### Minimum direct gaps of crystals that contain oxygen

The following table contains calculated values: the minimum direct gaps of 13 crystals that contain oxygen, obtained with SCAN in GPAW. The calculations use structures that had previously been relaxed with LDA. The mean atomic mass is included for reference. It is derived from the formula, not from the calculations.

```
crystal           structure  minimum direct gap (eV)  mean atomic mass (u)
ScTaPb2O6            P4/mmm                     2.43                  73.6
PbZrO3     cubic perovskite                     2.75                  69.3
BaZr2PbO6              Pmm2                     4.14                  62.3
Zr2SnPbO6              Pmm2                     1.91                  60.4
HfGeO3     cubic perovskite                     2.13                  59.8
RbKSn2O3               R-3m                     1.16                  58.6
LuGaO3                  R3c                     4.44                  58.5
CaHfO3     cubic perovskite                     4.54                  53.3
ScInCu2O4             P-3m1                     1.79                  43.9
ZrGeO3     cubic perovskite                     2.07                  42.4
ScGaCu2O4             P-3m1                     2.24                  38.2
ZrTiO4                P-4m2                     3.01                  33.8
ScAlCu2O4             P-3m1                     2.43                  32.9
```

The minimum direct gap is largest for CaHfO3, at 4.54 eV, and smallest for RbKSn2O3, at 1.16 eV. No clear connection between the mean atomic mass and the minimum direct gap can be seen among these crystals. The mean atomic mass of RbKSn2O3, 58.6 u, lies close to that of LuGaO3, 58.5 u. The minimum direct gap, however, is 1.16 eV for RbKSn2O3 and 4.44 eV for LuGaO3.